The distance to the site's neighbours and change in volume per atom below are computed values. We got them with CHGNet 0.3.0 in the chgnet package, for 9 point defects in crystals that contain hafnium.

\begin{tabular}{lrrrr}
\hline
crystal & crystal structure & defect & mean distance to neighbours (Å) & change in volume (\%) \\
\hline
Zr2HfN3 & P-3m1 & 16.7\% O & 2.350 & -0.4 \\
HfTi3O8 & Immm & V-doped, cell of 36 atoms & 1.969 & -0.2 \\
Hf3TiO8 & P-43m & Cu-doped, cell of 48 atoms & 1.902 & -0.2 \\
Ba2HfTiO6 & Fm-3m & Fe-doped, cell of 40 atoms & 2.050 & 0.3 \\
Hf3Si2 & P4/mbm & 8.33\% Zr & 2.790 & 0.4 \\
HfPdSi & Pnma & 12.5\% As & 2.711 & 0.7 \\
Hf3TiN4 & R-3m & 25\% C & 2.276 & 2.0 \\
Hf2CN4 & P-3m1 & Bi-doped, cell of 28 atoms & 2.300 & 3.3 \\
HfGeO4 & I4\_1/a & Bi-doped, cell of 24 atoms & 2.121 & 5.5 \\
\hline
\end{tabular}

Sort by the change in volume per atom and look at the distance to the site's neighbours. It jumps around. No clear relation. For the distance to the site's neighbours, the two ends are Hf3Si2 with 8.33% Zr at 2.790 Å and Cu-doped Hf3TiO8 at 1.902 Å.